Table of volume per atom and density for crystals of two elements

This table covers 17 crystals of two elements. Its columns give the volume per atom and density. The numbers come from MACE-MPA-0 calculations run in MACE. The average atomic mass is given for reference. It follows from the formula of each crystal.

```
crystal               volume per atom (Å³)  mean atomic mass (u)  density (g/cm³)
LiPt8 (I4/mmm)                      15.158                   174            19.08
Re3Mo (I4/mmm)                      15.442                   164            17.60
PdPt (R-3m)                         15.451                   151            16.20
Cs2Te3 (Cmc2_1)                     49.554                   130             4.35
WMo2 (P-3m1)                        16.280                   125            12.77
Ta5N6 (P6_3/mcm)                    11.199                    90            13.33
Nb5Ge3 (I4/mcm)                     16.847                    85             8.41
SrSe (rock salt)                    31.242                    83             4.43
NaIn (C2/m)                         27.645                    69             4.14
Fe2Ni5 (Immm)                       11.213                    58             8.57
Na2Te (antifluorite)                32.423                    58             2.96
PdSi2 (Pnnm)                        16.106                    54             5.59
Nb2S5 (Pmm2)                        22.939                    49             3.58
InF3 (ReO3 type)                    18.611                    43             3.83
Si11Ge (Cm)                         20.785                    32             2.54
Si11C (Cm)                          18.754                    27             2.37
Be2Fe (P6_3/mmc)                     8.491                    25             4.82
```

The volume per atom is largest for Cs2Te3. Its value is 49.554 Å³. The volume per atom is smallest for Be2Fe. Its value is 8.491 Å³. Now compare the density with the volume per atom. Crystals with a higher density mostly have a smaller volume per atom. This is a tendency, not a strict rule. Be careful with this trend. For Cs2Te3, the density is 4.35 g/cm³ and the volume per atom is 49.554 Å³. For Si11C, the density is 2.37 g/cm³ and the volume per atom is 18.754 Å³. Here the higher density comes with a volume per atom that is larger. Density depends on two things. One is the mean atomic mass. The other is the volume per atom. For Cs2Te3, the volume per atom is larger than for Si11C. But the mean atomic mass is also larger, 130 u against 27 u. That larger mass is why Cs2Te3 is the denser crystal. A similar density does not mean a similar volume per atom. Cs2Te3 has 4.35 g/cm³ and SrSe has 4.43 g/cm³. Yet their volume per atom values are 49.554 Å³ and 31.242 Å³.